## Summary of mean nearest-neighbour distance, density, formation energy and minimum direct gap in crystals that contain oxygen

Below are mean nearest-neighbour distance, density, formation energy and minimum direct gap of 10 crystals that contain oxygen, all computed with PBE using VASP.

```json
[
  {"crystal": "Sr2HfPbO6", "structure": "I4/m", "mean nearest-neighbour distance (Å)": 2.20, "density (g/cm³)": 7.50, "formation energy (eV/atom)": -2.5445, "minimum direct gap (eV)": 2.15},
  {"crystal": "CdSiO3", "structure": "R32", "mean nearest-neighbour distance (Å)": 1.91, "density (g/cm³)": 5.92, "formation energy (eV/atom)": -1.7760, "minimum direct gap (eV)": 2.03},
  {"crystal": "Ag2O3", "structure": "Fdd2", "mean nearest-neighbour distance (Å)": 2.00, "density (g/cm³)": 6.64, "formation energy (eV/atom)": -0.0056, "minimum direct gap (eV)": 0.59},
  {"crystal": "Sr2NbSbO6", "structure": "Pmm2", "mean nearest-neighbour distance (Å)": 2.07, "density (g/cm³)": 4.78, "formation energy (eV/atom)": -2.4023, "minimum direct gap (eV)": 1.44},
  {"crystal": "ZrHf2O6", "structure": "Immm", "mean nearest-neighbour distance (Å)": 2.20, "density (g/cm³)": 9.15, "formation energy (eV/atom)": -3.4488, "minimum direct gap (eV)": 3.53},
  {"crystal": "Ti3SnO8", "structure": "P3m1", "mean nearest-neighbour distance (Å)": 1.82, "density (g/cm³)": 2.08, "formation energy (eV/atom)": -2.6008, "minimum direct gap (eV)": 3.47},
  {"crystal": "In2AsPO8", "structure": "C2", "mean nearest-neighbour distance (Å)": 1.72, "density (g/cm³)": 4.35, "formation energy (eV/atom)": -1.5827, "minimum direct gap (eV)": 2.47},
  {"crystal": "SrZr2PbO6", "structure": "P4mm", "mean nearest-neighbour distance (Å)": 2.17, "density (g/cm³)": 6.42, "formation energy (eV/atom)": -2.8870, "minimum direct gap (eV)": 3.34},
  {"crystal": "HfTiO4", "structure": "P-42_1m", "mean nearest-neighbour distance (Å)": 1.99, "density (g/cm³)": 6.88, "formation energy (eV/atom)": -3.2747, "minimum direct gap (eV)": 2.41},
  {"crystal": "NaLaHf2O6", "structure": "Fm-3m", "mean nearest-neighbour distance (Å)": 2.22, "density (g/cm³)": 7.38, "formation energy (eV/atom)": -3.1933, "minimum direct gap (eV)": 2.70}
]
```

The formation energy spans from −3.4488 eV/atom for ZrHf2O6 to −0.0056 eV/atom for Ag2O3. Broadly, a crystal with a higher formation energy has a smaller minimum direct gap. An exception: Ti3SnO8 has the higher formation energy (−2.6008 eV/atom against −3.2747 eV/atom for HfTiO4) but a larger minimum direct gap (3.47 eV against 2.41 eV). Crystals that contain hafnium (4 in all) average −3.1153 eV/atom in formation energy, against −1.8757 eV/atom for the remaining ones.